The table below lists the change in volume per atom and distance to the site's neighbours of 15 point defects in crystals that contain germanium, all calculated with PET-OMat-S in UPET.

| crystal | crystal structure | defect | change in volume (%) | mean distance to neighbours (Å) |
|---|---|---|---|---|
| SiGe | R-3m | 25% Al, −1% biaxial strain in the (0001) plane | 3.11 | 2.4973 |
| Si3GeO8 | C2/m | Ag-doped, cell of 36 atoms | 4.45 | 2.0223 |
| CdGeN2 | P3m1 | 5.56% C | 0.15 | 1.8558 |
| GeSnO4 | Cmmm | Cr-doped, cell of 24 atoms | −0.02 | 1.9558 |
| GeC3O8 | C2 | 6.25% N | 0.10 | 1.4305 |
| Si5GeN8 | Pm | Al-doped, cell of 28 atoms | 1.71 | 1.8540 |
| Si5GeC6 | P3m1 | B-doped, cell of 48 atoms | 1.01 | 1.9432 |
| CaGe2 | P6_3mc | Zn-doped, cell of 24 atoms | 0.44 | 2.4515 |
| Ge3N4 | Fd-3m | C-doped, cell of 28 atoms | 1.02 | 1.9834 |
| ZnGeSb2 | P-4m2 | Hg-doped, cell of 32 atoms | 0.74 | 3.0437 |
| SiGe3 | P3m1 | 4.17% As | 0.38 | 2.5322 |
| FeGe | P2_13 | Co-doped, cell of 32 atoms | −0.11 | 2.6667 |
| Si11Ge | P3m1 | B-doped, cell of 48 atoms | −1.64 | 2.1077 |
| GeTe | R3m | 12.5% Fe | −3.31 | 2.9147 |
| GeB12C2 | Cm | Zn-doped, cell of 30 atoms | 3.87 | 2.1824 |

The distance to the site's neighbours is largest for Hg-doped ZnGeSb2 (3.0437 Å) and smallest for GeC3O8 with 6.25% N (1.4305 Å). The change in volume per atom and the distance to the site's neighbours do not appear to be related in any systematic way here. The mean distance to the site's neighbours is 1.8029 Å among the 3 entries that contain oxygen and 2.3361 Å among those that do not.